This table gives calculated change in volume per atom and distance to the site's neighbours of 10 point defects in crystals that contain oxygen. The calculations were done with PBEsol in the unnamed code.

| crystal | crystal structure | defect | change in volume (%) | mean distance to neighbours (Å) |
|---|---|---|---|---|
| CrReO4 | P-43m | 12.5% N | −2.210 | 1.81 |
| NbGaO4 | P2/c | Mo-doped, cell of 48 atoms | −0.084 | 1.97 |
| KLaHf2O6 | I-42m | Sc-doped, cell of 40 atoms | −1.536 | 2.06 |
| Sc2AlGaO6 | R3 | Zn-doped, cell of 40 atoms | 0.384 | 2.08 |
| Mg2SiO4 | spinel | Se-doped, cell of 28 atoms | 7.897 | 2.13 |
| BaCu2O2 | I4_1/amd | Cd-doped, cell of 30 atoms | 1.884 | 2.26 |
| CaMo2PbO8 | I-4 | 6.25% Cl | 4.659 | 2.40 |
| LaN3O6 | R3m | Ba-doped, cell of 50 atoms | 2.795 | 2.79 |
| BaTiO3 | Amm2 | Cs-doped, cell of 40 atoms | 1.680 | 2.91 |
| Bi2SeO2 | I4/mmm | 20% Te | 1.964 | 3.56 |

A larger change in volume per atom tends to come with a larger distance to the site's neighbours. Compare Se-doped Mg2SiO4 and Cs-doped BaTiO3. With 7.897 %, the change in volume per atom of Se-doped Mg2SiO4 is larger than the 1.680 % of Cs-doped BaTiO3, yet its distance to the site's neighbours, 2.13 Å, is smaller than 2.91 Å. The largest change in volume per atom belongs to Se-doped Mg2SiO4 with 7.897 %, the smallest change in volume per atom to CrReO4 with 12.5% N with −2.210 %.